Below you'll find the surface energy, ionisation energy and band gap of 10 films with (110) faces that contain hydrogen. Everything was calculated in VASP 6.6.1 at the PBEsol level.

```
crystal        crystal structure    film  surface energy (J/m²)  ionisation energy (eV)  band gap (eV)
MgZnHF3(110)                Cmcm   4.5 Å                   0.44                    8.05          5.919
CaHF(110)           half-Heusler   9.5 Å                   0.61                    4.77          3.873
LiAlH4(110)                P-43m  14.2 Å                   0.23                    6.73          3.257
LiTeH(110)                Pmc2_1   3.7 Å                   0.18                    5.29          3.174
Rb4HCl3(110)              P4/mmm  12.9 Å                   0.10                    3.94          3.002
LiH(110)               rock salt   9.9 Å                   0.81                    4.14          2.689
YbH2(110)                   Pnma   5.9 Å                   0.98                    4.44          2.646
SrCaOsH6(110)              F-43m  10.4 Å                   0.76                    4.02          2.058
K4NiPtH4(110)             P4/mmm   5.7 Å                   0.23                    2.23          0.389
Ca3SnH2(110)                Cmcm  20.7 Å                   0.89                    2.92          0.187
```

The range of band gap runs from 0.187 eV for Ca3SnH2(110) up to 5.919 eV for MgZnHF3(110). In most cases, a crystal with a larger band gap also has a higher ionisation energy. One exception is Rb4HCl3(110) against YbH2(110): Rb4HCl3(110) has the larger band gap (3.002 eV versus 2.646 eV), but its ionisation energy is lower, 3.94 eV versus 4.44 eV.